Computed work function and net spin moment per atom of films that contain iron

The table lists the work function and net spin moment per atom of 12 films that contain iron, calculated at the r2SCAN level with the unnamed code. The geometries used here were obtained from an earlier relaxation with PBE.

| crystal | crystal structure | film | work function (eV) | net moment per atom (μB) |
|---|---|---|---|---|
| AlFeCo2(110) | – | 8 Å, Al at the surface | 4.68 | 1.41 |
| Fe2CoPt(010) | Immm | 4.3 Å | 4.99 | 2.16 |
| Fe2Co5(100) | C2/m | 11.8 Å | 4.12 | 2.15 |
| Fe3Ni5Ru2(101) | – | 10 Å, Ru at the surface | 5.21 | 1.41 |
| Fe3Ge(111) | Cu3Au type | 8.4 Å | 4.63 | 1.92 |
| Fe2Ni9Pt(0001) | P-3m1 | 12.4 Å | 5.15 | 1.11 |
| Fe3Co(010) | Cmmm | 8.1 Å | 4.89 | 2.55 |
| Hf2Fe3Co5(110) | – | 10 Å, Hf at the surface | 3.82 | 1.48 |
| Fe3CoB2(110) | Fmm2 | 7.2 Å | 4.07 | 1.47 |
| FeCo(110) | – | 12 Å, Fe at the surface | 4.89 | 2.38 |
| FeCo3B2(110) | Fmm2 | 3.6 Å | 4.30 | 1.15 |
| FeNi(101) | P4/mmm | 4.1 Å | 4.84 | 1.91 |

Among the crystals considered, Fe3Ni5Ru2(101) has the largest work function (5.21 eV), while Hf2Fe3Co5(110) has the smallest (3.82 eV). The present results reveal no clear association between work function and net spin moment per atom. The comparison of Fe3Co(010) with FeNi(101) is instructive: the work function is practically equal (4.89 eV versus 4.84 eV), while the net spin moment per atom differs clearly (2.55 μB versus 1.91 μB). The mean work function is 5.07 eV for the 3 crystals that contain nickel and 4.49 eV for all others.